## Transverse speed of sound, longitudinal speed of sound and formation energy of crystals of three elements

Here we have 8 crystals of three elements, and for each one the table lists the transverse speed of sound, longitudinal speed of sound and formation energy, which we calculated with PBE in CP2K.

```
crystal          structure  transverse speed of sound (km/s)  longitudinal speed of sound (km/s)  formation energy (eV/atom)
ZnSiO3                Pnma                              5.01                                8.79                      -1.967
Sc4Al3Ru             Im-3m                              3.73                                6.45                      -0.515
GeSnO3    cubic perovskite                              3.52                                6.34                      -0.851
Lu2Zr2O7             Fd-3m                              3.44                                6.18                      -3.407
Si2Ge5C              P-42m                              3.56                                5.89                       0.331
Al3SbAs2              Imm2                              3.10                                5.35                      -0.383
LuYO3                 P3m1                              2.32                                5.14                      -3.488
Pb4SeS3              Pm-3m                              2.01                                3.50                      -0.535
```

The transverse speed of sound spans from 2.01 km/s for Pb4SeS3 up to 5.01 km/s for ZnSiO3. Now compare transverse speed of sound with longitudinal speed of sound: crystals with a higher transverse speed of sound mostly have a higher longitudinal speed of sound too. If you compare Si2Ge5C with GeSnO3, it goes against the trend. Si2Ge5C has the higher transverse speed of sound (3.56 km/s against 3.52 km/s), and still its longitudinal speed of sound (5.89 km/s) is lower than that of GeSnO3 (6.34 km/s).